Substitution energy and gap between filled and empty levels across point defects in crystals that contain titanium

Below are calculated substitution energy and gap between filled and empty levels for 13 point defects in crystals that contain titanium. Method: PBEsol, program: CP2K.

```
crystal,crystal structure,defect,substitution energy (eV),gap between filled and empty levels (eV)
ZrTi2Pb3O9,Pm,"Nb-doped, cell of 30 atoms",1.62,0.000
ZrTiPb2O6,P4mm,"Cl-doped, cell of 30 atoms",3.51,0.000
Ba2TiSnO6,Fm-3m,"Sb-doped, cell of 40 atoms",7.20,0.000
BaTi2PbO6,I4mm,"In-doped, cell of 30 atoms",6.83,0.000
PbTiO3,Pmm2,"N-doped, +0.75% biaxial strain in the (100) plane, cell of 30 atoms",4.82,0.000
TiSnS4,Imma,"Zr-doped, cell of 36 atoms",-3.94,0.000
Ba2ZrTiO6,P4mm,"N-doped, cell of 40 atoms",5.18,0.000
MgTiB2O6,R-3,"Bi-doped, cell of 40 atoms",7.66,0.145
TiSiO4,F-43m,"Bi-doped, cell of 24 atoms",7.29,0.461
HfTiO4,Pmn2_1,"Sb-doped, cell of 24 atoms",7.16,0.571
SrTiO3,I4/mcm,"Hf-doped, cell of 40 atoms",-1.10,2.105
TiO2,P2_1/c,"Zr-doped, cell of 24 atoms",-0.85,2.343
MgTiTa2O8,P2,"Nb-doped, cell of 24 atoms",1.07,2.650
```

Bi-doped MgTiB2O6 has the highest substitution energy in the table at 7.66 eV, and Zr-doped TiSnS4 the lowest at -3.94 eV. There is no clear trend linking substitution energy to gap between filled and empty levels among these crystals.